# Surface energy, band gap and mean nearest-neighbour distance of films that contain gallium

For 16 films that contain gallium we calculated the surface energy, band gap and mean nearest-neighbour distance with PBEsol, using Quantum ESPRESSO, and collected the results in the table below.

| crystal | crystal structure | film | surface energy (J/m²) | band gap (eV) | mean nearest-neighbour distance (Å) |
|---|---|---|---|---|---|
| TiGa(101) | P4/mmm | 9.1 Å | 1.76 | 0.00 | 2.73 |
| MnGaNi2(100) | I4/mmm | 5.6 Å | 2.10 | 0.00 | 2.44 |
| TiGaSb(100) | Fdd2 | 5.3 Å | 0.90 | 0.00 | 2.60 |
| Zr2GaSb(010) | Amm2 | 7.7 Å | 1.85 | 0.00 | 2.78 |
| GaInBiSb(11-20) | R3m | 9.1 Å | 0.36 | 0.41 | 2.73 |
| GaInBi2(11-20) | P3m1 | 9.2 Å | 0.28 | 0.49 | 2.77 |
| GaIn2P3(11-20) | P3m1 | 6.1 Å | 0.74 | 0.52 | 2.43 |
| GaIn2AsP2(010) | Imm2 | 18.4 Å | 0.72 | 0.76 | 2.44 |
| ScGaHgO4(11-20) | R3m | 8.3 Å | 0.74 | 1.56 | 1.98 |
| GaN(110) | zinc blende | 15.9 Å | 1.94 | 1.56 | 1.92 |
| Al2GaInO6(10-10) | P-3m1 | 11.0 Å | 1.16 | 1.66 | 1.89 |
| ScGaN2(100) | Pmn2_1 | 5.0 Å | 1.58 | 1.84 | 1.92 |
| AlGaO3(110) | C2/m | 11.6 Å | 2.10 | 1.99 | 1.78 |
| GaAlN2(100) | P-4m2 | 11.0 Å | 2.18 | 1.99 | 1.88 |
| Ga2AsN(11-20) | P3m1 | 3.6 Å | 0.15 | 2.04 | 1.98 |
| Ga2O3(100) | C2/m | 6.0 Å | 0.57 | 2.27 | 1.87 |

As a rule, the mean nearest-neighbour distance is smaller where the band gap is larger. This is a tendency, not a strict law. GaInBi2(11-20) and MnGaNi2(100) go against this tendency. GaInBi2(11-20) has the larger band gap of the two (0.49 eV against 0.00 eV), yet its mean nearest-neighbour distance (2.77 Å) is larger than that of MnGaNi2(100) (2.44 Å). Of the crystals in the table, 3 contain antimony. Their band gap averages 0.14 eV, while the other crystals average 1.28 eV.